Computed density and Young's modulus of crystals of four elements

For 13 crystals of four elements, I calculated the density and Young's modulus with SevenNet-0 in SevenNet 0.13.0, and the results are in the table below.

| crystal | structure | density (g/cm³) | Young's modulus (GPa) |
|---|---|---|---|
| Fe2Co3Cu2Pt7 | P4mm | 15.4 | 159 |
| Al4CoNiPt2 | Pm | 9.2 | 80 |
| ZrHfSeC | R3m | 9.1 | 185 |
| Mn6GeSnC2 | P4/mmm | 7.9 | 118 |
| Ti2RuBiO6 | R3 | 7.1 | 88 |
| Al4CoNiRu2 | R-3m | 7.0 | 137 |
| ZrVRuSi2 | I-4m2 | 6.5 | 82 |
| Si2GeSnO8 | C2/m | 5.5 | 336 |
| Sc2GaInSe6 | R3 | 5.1 | 42 |
| GaIn2As2P | Imm2 | 5.1 | 59 |
| AlIn2SbAs2 | P3m1 | 4.9 | 43 |
| Sc9InSn2B3 | P-3m1 | 4.3 | 41 |
| KZr2AlO6 | Amm2 | 3.0 | 63 |

- Fe2Co3Cu2Pt7 has the highest density in the table, at 15.4 g/cm³, and KZr2AlO6 the lowest, at 3.0 g/cm³.
- Crystals with a higher Young's modulus mostly have a higher density as well, though not in every case.
- Against this, Si2GeSnO8 has a higher Young's modulus than Al4CoNiPt2 (336 GPa against 80 GPa), while its density is lower: 5.5 g/cm³ against 9.2 g/cm³.
- The same goes for KZr2AlO6 compared with Sc2GaInSe6. Its Young's modulus is higher, 63 GPa versus 42 GPa, but its density, at 3.0 g/cm³, is lower than the 5.1 g/cm³ of Sc2GaInSe6.
- A mean density of 10.5 g/cm³ holds for the 3 crystals that contain cobalt, compared with 5.8 g/cm³ for the others.